Summary: elastic constant C44, elastic constant C13, elastic constant C33 and minimum optical phonon frequency of crystals that contain selenium

The table lists the elastic constant C44, elastic constant C13, elastic constant C33 and minimum optical phonon frequency of 17 crystals that contain selenium, which I calculated with PBE+D3(BJ) in VASP 6.6.1.

| crystal | C44 (GPa) | C13 (GPa) | C33 (GPa) | min. optical phonon at Γ (cm⁻¹) |
|---|---|---|---|---|
| In2Se2S (P-3m1) | 7.40 | 15.12 | 34.9 | -116 |
| GaInTeSe (P-3m1) | 10.30 | 12.20 | 40.6 | 17 |
| Ga2TeSe (P6_3mc) | 9.13 | 11.16 | 37.5 | 17 |
| GaTlSeS (P3m1) | 11.26 | 15.03 | 36.7 | 18 |
| Zr2HfSeS5 (P3m1) | 12.75 | 8.98 | 45.4 | 24 |
| GeSeS (P6_3mc) | 10.88 | 13.36 | 34.1 | 26 |
| GeSeS (P-3m1) | 10.37 | 15.19 | 33.1 | 29 |
| GaInSe3 (R3m) | 9.76 | 15.67 | 47.9 | 31 |
| MoTeSe (P6_3mc) | 26.97 | 15.63 | 72.0 | 31 |
| TiTaSe4 (P-6m2) | 20.09 | 12.12 | 63.5 | 32 |
| Zn3Te2Se (P3m1) | 20.73 | 31.16 | 96.4 | 36 |
| InSe (R3m) | 10.37 | 13.37 | 34.1 | 39 |
| Bi2Te2Se (R3m) | 34.52 | 27.93 | 50.5 | 43 |
| Pt2TeSe2S (P3m1) | 46.67 | 45.16 | 65.7 | 45 |
| InSbSe3 (R3m) | 12.57 | 22.89 | 40.2 | 47 |
| Sn3Se4S2 (R3) | 10.84 | 16.36 | 30.9 | 61 |
| MoSe2 (R3m) | 23.62 | 18.34 | 58.9 | 168 |

The minimum optical phonon frequency ranges from -116 cm⁻¹ for In2Se2S to 168 cm⁻¹ for MoSe2. In general, where the minimum optical phonon frequency is higher, the elastic constant C13 tends to be higher too. An exception to this tendency: TiTaSe4 has a minimum optical phonon frequency of 32 cm⁻¹, above the -116 cm⁻¹ of In2Se2S, but its elastic constant C13 (12.12 GPa) is lower than that of In2Se2S (15.12 GPa). Sn3Se4S2 and Zn3Te2Se are a further exception: Sn3Se4S2 has the higher minimum optical phonon frequency (61 cm⁻¹ against 36 cm⁻¹), yet its elastic constant C13 is lower than that of Zn3Te2Se (16.36 GPa against 31.16 GPa). Where the table gives a negative phonon frequency, the frequency is in fact imaginary, which tells me the structure is not stable in this form.